# Shear modulus, Poisson's ratio and volume per atom of crystals that contain aluminium

We calculated the shear modulus, Poisson's ratio and volume per atom of 8 crystals that contain aluminium with HISS, using the unnamed plane-wave code, and the results are collected in the following table.

| crystal | structure | shear modulus (GPa) | Poisson's ratio | volume per atom (Å³) |
|---|---|---|---|---|
| Li2Al2SeS3 | C2 | 24.3 | 0.2878 | 20.4 |
| Al3BAs2P2 | Fmm2 | 65.2 | 0.2371 | 18.9 |
| TiAlPt2 | P4/mmm | 100.2 | 0.3018 | 14.5 |
| Mg2AlAgSe4 | I-42m | 19.0 | 0.3440 | 25.4 |
| Al2Cu2SeS3 | C2 | 36.5 | 0.3024 | 19.3 |
| Y3AlO | Pm-3m | 56.7 | 0.2431 | 20.9 |
| BaMgAl3 | I-4m2 | 39.8 | 0.1814 | 25.0 |
| AlB3As2P2 | Fmm2 | 111.9 | 0.1819 | 14.5 |

As a rule, though not without exceptions, crystals whose shear modulus is higher have a smaller volume per atom. Not all crystals follow this pattern. The shear modulus is higher for Y3AlO (56.7 GPa) than for Al2Cu2SeS3 (36.5 GPa), whereas the volume per atom of Y3AlO (20.9 Å³) is larger than that of Al2Cu2SeS3 (19.3 Å³).